**Maximum atomic spin moments of crystals that contain osmium**

Calculations with r2SCAN in VASP give the maximum atomic spin moments of the 8 crystals that contain osmium listed here. The calculations start from structures that had already been relaxed with PBEsol. The mean atomic mass follows from the formula alone and does not come from the calculations.

| crystal | structure | mean atomic mass (u) | max. spin moment of an atom (μB) |
|---|---|---|---|
| MnOsSn | P6_3/mmc | 121.29 | 3.743 |
| MnCoNi5Os | Pmm2 | 74.70 | 3.632 |
| Fe2PtOs | P4/mmm | 124.25 | 3.002 |
| CrOsSb3As | Pm | 113.74 | 2.285 |
| Rb2OsBr3Cl3 | Fmm2 | 78.58 | 1.541 |
| K2OsBr3Cl3 | Fmm2 | 68.28 | 1.534 |
| Na2OsBr3Cl3 | Fmm2 | 64.70 | 1.517 |
| Ca2MgOsO6 | Fm-3m | 39.07 | 1.426 |

The mean atomic mass generally follows the maximum atomic spin moment. A larger maximum atomic spin moment usually comes with a higher mean atomic mass, though not in every case. One counterexample is MnCoNi5Os, whose maximum atomic spin moment of 3.632 μB is larger than that of CrOsSb3As (2.285 μB), although its mean atomic mass, 74.70 u, is lower than the 113.74 u of CrOsSb3As.

A steady rise in maximum atomic spin moment is seen in Na2OsBr3Cl3 1.517 μB, K2OsBr3Cl3 1.534 μB, Rb2OsBr3Cl3 1.541 μB, where one element moves down its group and the rest stays unchanged. Taking the 3 crystals that contain chlorine as a group, their mean maximum atomic spin moment is 1.531 μB. The remaining crystals average 2.818 μB.